## Calculated density, mean nearest-neighbour distance and band gap for crystals that contain silicon

Below you'll find 14 crystals that contain silicon with their density, mean nearest-neighbour distance and band gap. These are calculated values. The method was PBE+D3(BJ), run in VASP.

| crystal | structure | density (g/cm³) | mean nearest-neighbour distance (Å) | band gap (eV) |
|---|---|---|---|---|
| ZnAg2SiSe4 | P-3m1 | 5.83 | 2.480 | 0.000 |
| SiPI | Ima2 | 3.57 | 2.339 | 0.201 |
| ZnCu2SiSe4 | P-3m1 | 5.25 | 2.318 | 0.000 |
| SiP | Cmc2_1 | 2.50 | 2.263 | 1.018 |
| Si3P4 | I-43d | 2.77 | 2.258 | 0.000 |
| SiSeS | Pban | 3.01 | 2.204 | 1.854 |
| SiSn2O2 | I-4m2 | 5.26 | 2.179 | 0.000 |
| SiPbN2F2 | Cmmm | 6.85 | 1.907 | 0.000 |
| Si5C3 | R3m | 3.24 | 1.880 | 0.000 |
| SiC | wurtzite | 3.24 | 1.879 | 2.262 |
| MgSiN2 | Pna2_1 | 3.16 | 1.823 | 4.219 |
| Si4PbC7 | P-6 | 4.15 | 1.697 | 0.230 |
| CuSiO3 | Pmn2_1 | 3.80 | 1.667 | 0.000 |
| SiO2 | P4_12_12 | 2.39 | 1.625 | 5.644 |

For density, SiPbN2F2 is at the top with 6.85 g/cm³. SiO2 is at the bottom with 2.39 g/cm³. Band gap and density mostly move in opposite directions. Where the band gap is larger, the density is usually lower. Compare Si4PbC7 with Si3P4. Si4PbC7 has the larger band gap of the two, 0.230 eV against 0.000 eV. Its density is still higher, 4.15 g/cm³ against 2.77 g/cm³. Split the table by whether the crystals contain phosphorus. The 3 that do average 2.95 g/cm³ in density, the others 4.20 g/cm³. Band gaps calculated with PBE+D3(BJ) are usually smaller than measured ones.